Transverse speed of sound, density, estimated Vickers hardness and volume per atom for a set of crystals that contain antimony

Below, 20 crystals that contain antimony are listed together with their transverse speed of sound, density, estimated Vickers hardness and volume per atom. All values were computed in UPET 0.3.1 with PET-OMAD-S.

| crystal | structure | transverse speed of sound (km/s) | density (g/cm³) | estimated Vickers hardness (GPa) | volume per atom (Å³) |
|---|---|---|---|---|---|
| AlB2SbP2 | I-4m2 | 4.08 | 3.94 | 9.9 | 16.3 |
| GaB2SbAs2 | I-4m2 | 3.26 | 5.63 | 9.0 | 17.8 |
| GaBSb2 | P3m1 | 2.46 | 5.92 | 5.4 | 22.7 |
| Al2GaSbAs2 | Cm | 2.79 | 4.42 | 5.2 | 24.8 |
| Ga3SbAs2 | P3m1 | 2.51 | 5.41 | 5.1 | 24.6 |
| Al2In2SbP3 | Cmm2 | 2.69 | 4.18 | 4.6 | 24.8 |
| Al3In2Sb2P3 | Cm | 2.68 | 4.20 | 4.5 | 25.6 |
| AlGa2In2SbAs4 | Cm | 2.34 | 5.22 | 4.3 | 26.0 |
| InBSb2 | P-4m2 | 2.11 | 6.08 | 4.1 | 25.2 |
| In5SbAsP3 | R3m | 2.20 | 5.19 | 3.8 | 27.6 |
| Ga6InSb7 | R3m | 2.08 | 5.60 | 3.7 | 29.4 |
| AlIn2Sb3 | I-4m2 | 2.10 | 5.28 | 3.5 | 32.6 |
| GaInSbP | P3m1 | 2.10 | 5.22 | 3.5 | 26.8 |
| In3SbAs2 | Cm | 2.01 | 5.63 | 3.4 | 30.3 |
| In3SbAs2 | I-4m2 | 1.97 | 5.63 | 3.3 | 30.3 |
| GaIn2Sb3 | P3m1 | 1.96 | 5.65 | 3.3 | 32.6 |
| AlGa2In3Sb6 | P1 | 1.97 | 5.45 | 3.2 | 31.5 |
| AlIn4Sb5 | Imm2 | 1.96 | 5.45 | 3.2 | 33.4 |
| AlIn5Sb4As2 | P3m1 | 1.96 | 5.45 | 3.2 | 31.4 |
| In2SbAs | Pmm2 | 1.90 | 5.66 | 3.1 | 31.3 |

Among these crystals, AlB2SbP2 has the highest transverse speed of sound (4.08 km/s) and In2SbAs the lowest transverse speed of sound (1.90 km/s). A higher estimated Vickers hardness is, for most entries, accompanied by a higher transverse speed of sound. Compared with Al2In2SbP3, GaBSb2 combines a higher estimated Vickers hardness (5.4 GPa versus 4.6 GPa) with a lower transverse speed of sound (2.46 km/s versus 2.69 km/s), contrary to the tendency stated above. The tendency is also not followed by GaIn2Sb3 relative to AlGa2In3Sb6. The estimated Vickers hardness is higher for GaIn2Sb3 (3.3 GPa) than for AlGa2In3Sb6 (3.2 GPa), whereas the transverse speed of sound is lower for GaIn2Sb3 (1.96 km/s) than for AlGa2In3Sb6 (1.97 km/s). Separating the 15 crystals that contain indium from the others gives mean transverse speeds of sound of 2.14 km/s and 3.02 km/s, respectively.